### Computed formation energy, density and volume per atom of crystals that contain copper

The table lists the formation energy, density and volume per atom of 11 crystals that contain copper, calculated with vdW-DF-cx in SIESTA. The column of mean atomic mass is determined by the formula, not by the calculations.

```
crystal           mean atomic mass (u)  formation energy (eV/atom)  density (g/cm³)  volume per atom (Å³)
TiCu4W3 (I4mm)                  106.70                      0.2597             12.7                  13.9
NiCu6Pt (Fm-3m)                  79.38                     -0.0334             11.1                  11.8
InNiCuAg (Pmmm)                  86.23                      0.0606              9.7                  14.7
Cu3AuSn4 (P2/m)                 107.81                     -0.0012              8.9                  20.0
InCu2 (P-3m1)                    80.64                      0.2947              8.6                  15.5
CuAuICl (Pmm2)                  105.72                     -0.1070              6.5                  26.9
ZnCu3O4 (Pmm2)                   40.00                     -0.7523              6.2                  10.7
CuSe (P6_3/mmc)                  71.26                      0.0252              5.8                  20.5
Cu3AgBr4 (P-43m)                 77.27                     -0.3738              5.3                  24.4
GaCuIBr3 (Cm)                    83.31                     -0.8137              5.2                  26.8
GaCuBr4 (C2/m)                   75.48                     -0.8751              5.1                  24.8
```

A higher density is, in most cases, accompanied by a higher formation energy. The trend does not hold for NiCu6Pt and InCu2. Although the density of NiCu6Pt is higher (11.1 g/cm³ compared with 8.6 g/cm³), its formation energy is lower, at -0.0334 eV/atom against 0.2947 eV/atom. Crystals that contain bromine, 3 in number, have a mean formation energy of -0.6875 eV/atom, whereas the others have one of -0.0317 eV/atom.